The table below lists the surface energy, density of states near the Fermi level, work function and maximum atomic spin moment of 8 films with (100) faces. All values were calculated with PBE in SIESTA 5.4.2.

| crystal | crystal structure | film | surface energy (J/m²) | DOS within 0.2 eV of the Fermi level (states/eV per atom) | work function (eV) | max. spin moment of an atom (μB) |
|---|---|---|---|---|---|---|
| Ni4Pt3(100) | C2/m | 5.3 Å | 2.32 | 1.869 | 5.048 | 0.872 |
| SrCo2SeC(100) | I4mm | 5.4 Å | 1.04 | 0.649 | 3.045 | 0.466 |
| Mn2SiGe(100) | P2_1 | 13.8 Å | 1.45 | 0.779 | 4.163 | 2.992 |
| KMnP(100) | P4/nmm | 3.8 Å | 0.72 | 0.593 | 2.749 | 3.278 |
| FePd3(100) | Pmmn | 8.9 Å | 1.55 | 0.803 | 4.807 | 3.469 |
| MoO2(100) | P4_2/mnm | 11.7 Å | 1.28 | 0.485 | 4.524 | 1.714 |
| FeNi2(100) | I4/mmm | 6.3 Å | 2.65 | 0.975 | 3.971 | 3.118 |
| VWO4(100) | Cmmm | 13.3 Å | 0.88 | 0.364 | 4.601 | 1.744 |

There is a tendency in the table: where the density of states near the Fermi level is higher, the surface energy is usually higher as well. It is a tendency, not a strict law, so some crystals may not follow it. We can see an exception when we compare Ni4Pt3(100) with FeNi2(100). Ni4Pt3(100) has the higher density of states near the Fermi level (1.869 states/eV per atom against 0.975 states/eV per atom), and yet its surface energy of 2.32 J/m² is lower than the 2.65 J/m² of FeNi2(100). Of all the crystals in the table, FeNi2(100) has the highest surface energy, at 2.65 J/m², and KMnP(100) has the lowest surface energy, at 0.72 J/m².